Covered here: 9 crystals of space group Fmmm, each with its net spin moment per atom, degree of spin polarisation near the Fermi level and density of states near the Fermi level as calculated by r2SCAN in the unnamed code. Prior to these calculations, PBEsol was used to relax the structures.

| crystal | net moment per atom (μB) | degree of spin polarisation (%) | DOS within 0.2 eV of the Fermi level (states/eV per atom) |
|---|---|---|---|
| Al2Co3Pt3 | 0.642 | 70.72 | 0.48 |
| Mn2Fe3 | 1.750 | 56.84 | 0.92 |
| FeCoB | 1.185 | 52.85 | 0.53 |
| Fe2Co | 2.387 | 37.00 | 0.42 |
| Al2Co3Cu3 | 0.436 | 35.70 | 0.49 |
| VMnB | 0.365 | 23.61 | 0.72 |
| Al2Co3Ag3 | 0.547 | 21.15 | 0.42 |
| Al2Co3Au3 | 0.514 | 14.34 | 0.45 |
| NbMnB | 0.733 | 7.54 | 0.67 |

For Al2Co3Cu3 0.49 states/eV per atom, Al2Co3Ag3 0.42 states/eV per atom, Al2Co3Au3 0.45 states/eV per atom, where one element moves down its group, the density of states near the Fermi level does not move consistently one way. Comparing density of states near the Fermi level with degree of spin polarisation near the Fermi level across the entries reveals no clear pattern.